### Table of maximum gap near the Fermi level and change in volume per atom for point defects in crystals that contain sulfur

We calculate the maximum gap near the Fermi level and change in volume per atom of 14 point defects in crystals that contain sulfur with HSE06 in the unnamed code, and the table below gives the results.

\begin{tabular}{lrrrr}
\hline
crystal & crystal structure & defect & max. gap near the Fermi level (eV) & change in volume (\%) \\
\hline
AlAgS2 & P3m1 & 12.5\% Te & 2.0 & 5.969 \\
Cu2ZnSnS4 & I-4 & As-doped, cell of 32 atoms & 0.9 & 3.330 \\
AlGaCu2S4 & I-42m & 10\% Zn & 1.9 & 1.663 \\
CdS & wurtzite & Sn-doped, cell of 48 atoms & 1.2 & 1.228 \\
ZnS & P6\_3mc & 4.17\% Hg & 3.0 & 1.126 \\
AgGaS2 & I-42d & 6.25\% In & 2.2 & 0.835 \\
CuSbS2 & Pnma & Ge-doped, cell of 32 atoms & 0.4 & 0.381 \\
ZnCd6Se3S4 & R3m & P-doped, cell of 42 atoms & 1.5 & 0.043 \\
Mg3Pb4Se4S3 & R3m & 8.33\% Sn & 0.7 & -0.252 \\
CdCu2SiS4 & Pmn2\_1 & Zn-doped, cell of 32 atoms & 2.4 & -1.492 \\
ScZrAgS4 & Imma & O-doped, cell of 28 atoms & 1.5 & -1.507 \\
PbS & rock salt & Mg-doped, cell of 32 atoms & 0.8 & -1.979 \\
BaAl2Se2S2 & Cccm & O-doped, cell of 28 atoms & 4.2 & -2.039 \\
MgCu2SiS4 & Pmn2\_1 & B-doped, cell of 32 atoms & 3.1 & -2.511 \\
\hline
\end{tabular}

The change in volume per atom does not follow the maximum gap near the Fermi level in any clear way in this set. B-doped MgCu2SiS4 gives the smallest change in volume per atom we find in this table, -2.511 %, while AlAgS2 with 12.5% Te gives the largest change in volume per atom, 5.969 %.